The distance to the site's neighbours, change in volume per atom and maximum gap near the Fermi level of 13 point defects in crystals that contain germanium follow, all computed in VASP with PBEsol.

| crystal | crystal structure | defect | mean distance to neighbours (Å) | change in volume (%) | max. gap near the Fermi level (eV) |
|---|---|---|---|---|---|
| Ge4SnTe5 | Cm | P-doped, cell of 30 atoms | 2.705 | −2.8 | 0.3 |
| ZnCdGe2P4 | I-4 | In-doped, cell of 32 atoms | 2.542 | 1.1 | 0.9 |
| SiGeSn2O8 | I-4 | 12.5% Cl | 2.457 | 37.9 | 1.1 |
| Si4Ge | R-3m | As-doped, cell of 30 atoms | 2.421 | −0.4 | 0.3 |
| Ge3N4 | P6_3/m | Se-doped, cell of 28 atoms | 2.399 | 4.8 | 1.6 |
| Si2GeSnO8 | Pm | 12.5% F | 2.194 | 13.5 | 1.0 |
| Si3GeC4 | P3m1 | 16.7% In | 2.168 | 5.9 | 0.5 |
| Hf5GeN8 | Pm | 12.5% C | 2.097 | 2.0 | 0.9 |
| HfZn2GeO6 | R3 | V-doped, cell of 40 atoms | 1.935 | 0.3 | 2.0 |
| Si5GeC6 | P3m1 | N-doped, cell of 48 atoms | 1.924 | −0.4 | 1.0 |
| GeO2 | P4_2/mnm | Al-doped, cell of 24 atoms | 1.896 | −0.3 | 2.0 |
| SiGeO4 | P-42_1m | 3.12% N | 1.864 | 0.4 | 2.4 |
| Si3Ge3N8 | P3 | Al-doped, cell of 28 atoms | 1.851 | 0.3 | 3.6 |

Crystals with a larger distance to the site's neighbours tend to have a smaller maximum gap near the Fermi level. Not every pair follows the rule. The distance to the site's neighbours of SiGeSn2O8 with 12.5% Cl is larger than that of Si3GeC4 with 16.7% In, 2.457 Å against 2.168 Å, yet its maximum gap near the Fermi level, 1.1 eV, is larger than that of Si3GeC4 with 16.7% In, 0.5 eV. Crystals that contain nitrogen (3 in the table) average 2.0 eV in maximum gap near the Fermi level, against 1.1 eV for the others.